Computed minimum direct gaps for crystals that contain bromine

These are calculated values, not measured ones: minimum direct gaps for 6 crystals that contain bromine, computed with r2SCAN0 using VASP. All geometries come from an earlier relaxation with PBEsol. The mean atomic mass follows from the formula alone and was not computed.

```json
[
  {"crystal": "KBr", "structure": "CsCl type", "mean atomic mass (u)": 60, "minimum direct gap (eV)": 6.8},
  {"crystal": "KBr", "structure": "zinc blende", "mean atomic mass (u)": 60, "minimum direct gap (eV)": 6.5},
  {"crystal": "KBr", "structure": "rock salt", "mean atomic mass (u)": 60, "minimum direct gap (eV)": 6.8},
  {"crystal": "KBr", "structure": "P6_3/mmc", "mean atomic mass (u)": 60, "minimum direct gap (eV)": 6.4},
  {"crystal": "CuBr", "structure": "wurtzite", "mean atomic mass (u)": 72, "minimum direct gap (eV)": 3.2},
  {"crystal": "Cs2SnBr6", "structure": "Fm-3m", "mean atomic mass (u)": 96, "minimum direct gap (eV)": 3.4}
]
```

There is a tendency for the mean atomic mass to be lower where the minimum direct gap is larger. Cs2SnBr6 has a larger minimum direct gap than CuBr (3.4 eV vs. 3.2 eV), yet the mean atomic mass of Cs2SnBr6 is higher: 96 u vs. 72 u.